### Computed band gaps for crystals that contain gallium

The band gaps shown here for 7 crystals that contain gallium come from PBEsol calculations run in Quantum ESPRESSO. The crystal structures were relaxed with PBE before these calculations. The mean atomic mass isn't a calculated result. It follows directly from the formula.

| crystal | mean atomic mass (u) | band gap (eV) |
|---|---|---|
| Al3Ga3In2N8 (Pm) | 39.5 | 1.0 |
| Ga2InN3 (Imm2) | 49.4 | 0.5 |
| Ga3SbAsP (P3m1) | 72.8 | 0.0 |
| ScGaAu2Se4 (P-3m1) | 103.1 | 0.0 |
| Ga4In6SbAs3P6 (Pm) | 75.0 | 0.0 |
| YGaN2 (R-3m) | 46.7 | 1.5 |
| GaInP2 (Pmn2_1) | 61.6 | 0.7 |

In most cases, the crystals with a higher mean atomic mass show a smaller band gap. YGaN2 doesn't follow this tendency: its mean atomic mass is higher than that of Al3Ga3In2N8 (46.7 u against 39.5 u), yet its band gap is larger (1.5 eV against 1.0 eV). On average, the band gap is 1.0 eV for the 3 crystals that contain nitrogen and 0.2 eV for the rest.